Comparison of point defects in crystals that contain aluminium by outward shift of the neighbours and maximum shift of a host atom

We calculated the outward shift of the neighbours and maximum shift of a host atom of 10 point defects in crystals that contain aluminium with GFN1-xTB in tblite 0.8.0 and list the results below.

```
crystal      crystal structure                                                defect  mean outward shift of neighbours (Å)  max. shift of a host atom (Å)
Al3Ga2As2P3               Imm2     Ga-on-Al antisite (site 2 of 2), cell of 30 atoms                                 0.064                           0.07
Al4GaP5                    R3m     Ga-on-Al antisite (site 3 of 4), cell of 30 atoms                                 0.062                           0.07
AlGa2In2P5                 R3m      P-on-Ga antisite (site 1 of 2), cell of 30 atoms                                -0.067                           0.28
AlGaInP3                  P3m1     Ga-on-In antisite (site 2 of 2), cell of 36 atoms                                -0.152                           0.21
Al5GaP6                     Pm             P vacancy (site 6 of 6), cell of 23 atoms                                -0.229                           0.56
Al2Ga2AsP3                  Pm           As vacancy (next to 4 Ga), cell of 31 atoms                                -0.237                           0.50
AlInP2                   P-4m2                    P-on-In antisite, cell of 32 atoms                                -0.240                           0.27
Al2Ga4SbAs5               P3m1            As vacancy (site 1 of 5), cell of 35 atoms                                -0.377                           0.58
Al4GaAs5                   I-4  As vacancy (next to 3 Al and 1 Ga), cell of 29 atoms                                -0.494                           0.91
Al2In2As3P                 R3m           As vacancy (next to 4 In), cell of 31 atoms                                -0.587                           0.71
```

Crystals that contain arsenic, 5 in number, average 0.55 Å in maximum shift of a host atom, while the remainder average 0.28 Å. Crystals with a larger maximum shift of a host atom tend to have a smaller outward shift of the neighbours. One departure from this trend concerns the P vacancy in Al5GaP6 and the P-on-In antisite in AlInP2. Although the maximum shift of a host atom of the P vacancy in Al5GaP6 is larger (0.56 Å versus 0.27 Å), its outward shift of the neighbours is larger (-0.229 Å versus -0.240 Å).